## Calculated Drude plasma energy and c-axis phonon-limited resistivity at 300 K for crystals that contain palladium

This table lists Drude plasma energy and c-axis phonon-limited resistivity at 300 K for 14 crystals that contain palladium, all calculated with r2SCAN in the unnamed code.

```json
[
  {"crystal": "Cu2Pd (I4/mmm)", "Drude plasma energy (eV)": 6.72, "c-axis phonon-limited resistivity at 300 K (μΩ cm)": 2},
  {"crystal": "In4NiPd (P4/mmm)", "Drude plasma energy (eV)": 7.36, "c-axis phonon-limited resistivity at 300 K (μΩ cm)": 7},
  {"crystal": "InAu2Pd (I-4m2)", "Drude plasma energy (eV)": 7.51, "c-axis phonon-limited resistivity at 300 K (μΩ cm)": 8},
  {"crystal": "Pd3Pt (I4/mmm)", "Drude plasma energy (eV)": 6.75, "c-axis phonon-limited resistivity at 300 K (μΩ cm)": 15},
  {"crystal": "PdSb (NiAs type)", "Drude plasma energy (eV)": 6.85, "c-axis phonon-limited resistivity at 300 K (μΩ cm)": 16},
  {"crystal": "AuPd3 (I4/mmm)", "Drude plasma energy (eV)": 5.18, "c-axis phonon-limited resistivity at 300 K (μΩ cm)": 16},
  {"crystal": "NiAuPdSn (P3m1)", "Drude plasma energy (eV)": 4.85, "c-axis phonon-limited resistivity at 300 K (μΩ cm)": 19},
  {"crystal": "PdSn (NiAs type)", "Drude plasma energy (eV)": 7.33, "c-axis phonon-limited resistivity at 300 K (μΩ cm)": 19},
  {"crystal": "Hf2Al3Pd (R-3m)", "Drude plasma energy (eV)": 3.81, "c-axis phonon-limited resistivity at 300 K (μΩ cm)": 21},
  {"crystal": "AgPd3 (I4/mmm)", "Drude plasma energy (eV)": 4.85, "c-axis phonon-limited resistivity at 300 K (μΩ cm)": 24},
  {"crystal": "CuPd3 (I4/mmm)", "Drude plasma energy (eV)": 5.06, "c-axis phonon-limited resistivity at 300 K (μΩ cm)": 25},
  {"crystal": "Ta3Pd2 (I4/mmm)", "Drude plasma energy (eV)": 5.09, "c-axis phonon-limited resistivity at 300 K (μΩ cm)": 42},
  {"crystal": "V2Pd (P4/nmm)", "Drude plasma energy (eV)": 4.60, "c-axis phonon-limited resistivity at 300 K (μΩ cm)": 68},
  {"crystal": "PdIrO2 (R-3m)", "Drude plasma energy (eV)": 3.06, "c-axis phonon-limited resistivity at 300 K (μΩ cm)": 634}
]
```

The range of Drude plasma energy runs from 3.06 eV for PdIrO2 up to 7.51 eV for InAu2Pd. Drude plasma energy and c-axis phonon-limited resistivity at 300 K mostly pull in opposite directions in this table. PdSn and Cu2Pd don't follow the trend. The Drude plasma energy of PdSn is 7.33 eV, that of Cu2Pd 6.72 eV, yet PdSn has the higher c-axis phonon-limited resistivity at 300 K: 19 μΩ cm against 2 μΩ cm. There's a further exception with Hf2Al3Pd and Ta3Pd2. The Drude plasma energy of Ta3Pd2 (5.09 eV) is higher than that of Hf2Al3Pd (3.81 eV), and yet the c-axis phonon-limited resistivity at 300 K of Ta3Pd2, 42 μΩ cm, is higher than that of Hf2Al3Pd, 21 μΩ cm. Here Drude plasma energy neither rises nor falls all the way as one element moves down its group: CuPd3 5.06 eV, AgPd3 4.85 eV, AuPd3 5.18 eV.